Point defects in crystals that contain iron: calculated defect formation energy and outward shift of the neighbours

For 18 point defects in crystals that contain iron, the table reports the defect formation energy and outward shift of the neighbours. All entries come from PET-OMat-S calculations that we run in UPET 0.3.1.

| crystal | crystal structure | defect | defect formation energy (eV) | mean outward shift of neighbours (Å) |
|---|---|---|---|---|
| FeCo2Si | Heusler | Si-on-Fe antisite, cell of 32 atoms | -0.5 | -0.05 |
| LiFeAs | P4/nmm | Fe vacancy, cell of 23 atoms | 0.7 | -0.12 |
| VFeCoSi | F-43m | Co-on-V antisite, cell of 32 atoms | 0.9 | 0.01 |
| MnFePd6 | Fm-3m | Fe vacancy, cell of 31 atoms | 1.5 | 0.01 |
| HfFe2 | cubic Laves | Fe-on-Hf antisite, cell of 24 atoms | 1.6 | -0.04 |
| TaFe2 | cubic Laves | Ta-on-Fe antisite, cell of 24 atoms | 1.6 | 0.07 |
| Al3FeCo4 | Im-3m | Co-on-Al antisite, cell of 32 atoms | 1.7 | -0.02 |
| FeCo | CsCl type | Fe vacancy, cell of 31 atoms | 1.7 | -0.01 |
| Al2Fe | Fddd | Fe vacancy, cell of 47 atoms | 1.7 | 0.00 |
| Fe3CoB4 | Amm2 | Fe vacancy (site 1 of 2), cell of 23 atoms | 1.8 | -0.03 |
| Ga4FeAgSe8 | C2 | Se vacancy (site 2 of 4), cell of 27 atoms | 1.9 | 0.61 |
| Fe5Co3 | Im-3m | Co vacancy, cell of 31 atoms | 1.9 | -0.07 |
| FeCo2Ni | I-4m2 | Fe vacancy, cell of 31 atoms | 1.9 | -0.04 |
| SrFe2As2 | I4/mmm | As-on-Fe antisite, cell of 25 atoms | 1.9 | 0.28 |
| Fe7Ni | Cmmm | Fe vacancy (site 4 of 4), cell of 31 atoms | 2.0 | -0.05 |
| TiFe2Sn | Heusler | Sn-on-Ti antisite, cell of 32 atoms | 2.3 | 0.01 |
| FeS2 | Pnnm | Fe vacancy, cell of 47 atoms | 2.3 | 0.02 |
| Fe3Mo | P6_3/mmc | Mo vacancy, cell of 23 atoms | 3.1 | -0.06 |

The Se vacancy in Ga4FeAgSe8 has the largest outward shift of the neighbours in the table (0.61 Å), and the Fe vacancy in LiFeAs has the smallest outward shift of the neighbours (-0.12 Å). No systematic connection between outward shift of the neighbours and defect formation energy appears in these data. The defects here are neutral. Their energies assume that atoms are exchanged with the pure elements.